We calculated density of states near the Fermi level, distance to the site's neighbours and change in volume per atom for 12 point defects in crystals that contain tellurium with r2SCAN, using the unnamed plane-wave code, and put the results in the table below.

```
crystal,crystal structure,defect,DOS within 0.4 eV of the Fermi level (states/eV per atom),mean distance to neighbours (Å),change in volume (%)
LaTe,rock salt,"Hf-doped, cell of 32 atoms",0.709,3.0424,-2.00
PdTe,NiAs type,"Se-doped, cell of 32 atoms",0.498,2.7647,-0.91
PdTe2,CdI2 type,"Se-doped, cell of 54 atoms",0.468,2.6033,-0.45
Ag3BiTe4,C2/m,"S-doped, cell of 24 atoms",0.410,2.8515,-2.48
GaIn3Te4,P-1,"Si-doped, cell of 32 atoms",0.396,2.9777,-1.02
In4Te3,R-3m,"As-doped, cell of 28 atoms",0.375,3.1288,0.15
PtTe2,CdI2 type,"S-doped, cell of 27 atoms",0.354,2.4971,-0.81
ZrTe,WC type,"Cl-doped, cell of 36 atoms",0.348,2.8813,-1.00
HfSnTe4,Imma,12.5% Cl,0.308,2.8977,0.84
Re3MoTe4S4,R3m,"Sb-doped, cell of 48 atoms",0.265,2.6583,3.05
CdCu2SnTe2Se2,Fmm2,"Zn-doped, cell of 32 atoms",0.211,2.5789,1.51
Cd4TeS3,R-3m,"Ga-doped, cell of 32 atoms",0.115,2.6344,-0.42
```

Sb-doped Re3MoTe4S4 has the largest change in volume per atom here, 3.05 %. At the other end is S-doped Ag3BiTe4, with -2.48 %. Density of states near the Fermi level and change in volume per atom mostly pull in opposite directions in this table. One exception is Se-doped PdTe2 against Cl-doped ZrTe: Se-doped PdTe2 has the higher density of states near the Fermi level (0.468 states/eV per atom versus 0.348 states/eV per atom), but its change in volume per atom is larger, -0.45 % versus -1.00 %.